**Crystals of four elements: maximum zone-centre phonon frequency without LO shift, minimum optical phonon frequency and volume per atom**

Calculated with MACE-MPA-0 in MACE, the maximum zone-centre phonon frequency without LO shift, minimum optical phonon frequency and volume per atom of 10 crystals of four elements are set out below.

```json
[
  {"crystal": "Sc4AlGaAs6 (P3m1)", "max. phonon at Γ, no LO shift (cm⁻¹)": 316.5, "min. optical phonon at Γ (cm⁻¹)": 24.6, "volume per atom (Å³)": 27.3},
  {"crystal": "AlGa5BiAs5 (P3m1)", "max. phonon at Γ, no LO shift (cm⁻¹)": 327.3, "min. optical phonon at Γ (cm⁻¹)": 27.4, "volume per atom (Å³)": 25.0},
  {"crystal": "Ti3VSi2Ge2 (Pmmm)", "max. phonon at Γ, no LO shift (cm⁻¹)": 347.2, "min. optical phonon at Γ (cm⁻¹)": -40.1, "volume per atom (Å³)": 15.0},
  {"crystal": "TaNb4CrN6 (P3m1)", "max. phonon at Γ, no LO shift (cm⁻¹)": 567.2, "min. optical phonon at Γ (cm⁻¹)": 47.3, "volume per atom (Å³)": 10.6},
  {"crystal": "SrTaZnO4 (I4mm)", "max. phonon at Γ, no LO shift (cm⁻¹)": 635.8, "min. optical phonon at Γ (cm⁻¹)": -86.8, "volume per atom (Å³)": 14.5},
  {"crystal": "Ti3NbCN3 (Cm)", "max. phonon at Γ, no LO shift (cm⁻¹)": 636.5, "min. optical phonon at Γ (cm⁻¹)": 139.1, "volume per atom (Å³)": 9.9},
  {"crystal": "Ca2SnPbO6 (C2/m)", "max. phonon at Γ, no LO shift (cm⁻¹)": 651.4, "min. optical phonon at Γ (cm⁻¹)": -59.9, "volume per atom (Å³)": 13.8},
  {"crystal": "Ti2ZnCdO6 (R3)", "max. phonon at Γ, no LO shift (cm⁻¹)": 686.9, "min. optical phonon at Γ (cm⁻¹)": 113.3, "volume per atom (Å³)": 11.4},
  {"crystal": "Hf2TiRuO8 (C222)", "max. phonon at Γ, no LO shift (cm⁻¹)": 740.7, "min. optical phonon at Γ (cm⁻¹)": 61.8, "volume per atom (Å³)": 13.2},
  {"crystal": "Li4VCO6 (C2)", "max. phonon at Γ, no LO shift (cm⁻¹)": 1426.2, "min. optical phonon at Γ (cm⁻¹)": 11.1, "volume per atom (Å³)": 10.3}
]
```

On the whole, a larger volume per atom goes with a lower maximum zone-centre phonon frequency without LO shift. The tendency does not hold for Ca2SnPbO6 and TaNb4CrN6. Here the crystal with the larger volume per atom, Ca2SnPbO6 (13.8 Å³ against 10.6 Å³), has the higher maximum zone-centre phonon frequency without LO shift (651.4 cm⁻¹ against 567.2 cm⁻¹). The largest volume per atom in the table belongs to Sc4AlGaAs6, at 27.3 Å³, and the smallest to Ti3NbCN3, at 9.9 Å³.

In the table of phonon frequencies, negative values denote imaginary frequencies, which indicate that the structure is not stable in this form.